VASP 6.6.1 calculations with r2SCAN+rVV10 gave the densities of states near the Fermi level of the 15 crystals of three elements set out in the table. The crystal structures had been relaxed beforehand with PBEsol. The column of mean atomic mass comes from the chemical formula, not from the calculations.

\begin{tabular}{lrr}
\hline
crystal & DOS within 0.2 eV of the Fermi level (states/eV per atom) & mean atomic mass (u) \\
\hline
ScHfB2 (Pmc2\_1) & 0.60 & 61 \\
MnNi2Sn (Heusler) & 0.50 & 73 \\
Nb2WMo2 (R-3m) & 0.49 & 112 \\
Ti3IrSi4 (Pm) & 0.48 & 56 \\
HfMo2N3 (P-3m1) & 0.47 & 69 \\
Nb2CS (P6\_3/mmc) & 0.39 & 57 \\
CoPdSn4 (P4/mmm) & 0.37 & 107 \\
TaSiC2 (R3m) & 0.36 & 58 \\
Mn2CoPd (P4/mmm) & 0.35 & 69 \\
Zr3MoC4 (C2/m) & 0.33 & 52 \\
HfTaC2 (P4/mmm) & 0.25 & 96 \\
NiIrGe2 (P2\_1/m) & 0.24 & 99 \\
ZrHfN2 (C2/m) & 0.23 & 74 \\
Si3Sn3C4 (P1) & 0.23 & 49 \\
CrWB8 (C2/m) & 0.10 & 32 \\
\hline
\end{tabular}

Sorting by mean atomic mass does not bring the density of states near the Fermi level into any recognisable order here.